For this part of the report, 7 molybdenum-doped crystals were calculated with r2SCAN in the unnamed code, and their density of states near the Fermi level and distance to the site's neighbours are given in the table.

```
crystal,crystal structure,defect,DOS within 0.4 eV of the Fermi level (states/eV per atom),mean distance to neighbours (Å)
NbN,WC type,"Mo-doped, cell of 36 atoms",0.09,2.21
ZrHfN2,P-6m2,"Mo-doped, cell of 36 atoms",0.26,2.25
AlNi,CsCl type,"Mo-doped, cell of 32 atoms",0.47,2.56
WSi2,I4/mmm,"Mo-doped, cell of 27 atoms",0.26,2.66
Ir,fcc,"Mo-doped, cell of 27 atoms",0.78,2.69
IrRu,Cm,"Mo-doped, cell of 30 atoms",0.87,2.70
Au,fcc,"Mo-doped, cell of 27 atoms",0.29,2.90
```

At the top end, the distance to the site's neighbours of Mo-doped Au was 2.90 Å. At the bottom end was Mo-doped NbN, with a distance to the site's neighbours of 2.21 Å. I found that a larger distance to the site's neighbours usually went together with a higher density of states near the Fermi level. An exception to this was Mo-doped Au: its distance to the site's neighbours (2.90 Å) was larger than that of Mo-doped Ir (2.69 Å), but its density of states near the Fermi level (0.29 states/eV per atom) was lower than that of Mo-doped Ir (0.78 states/eV per atom).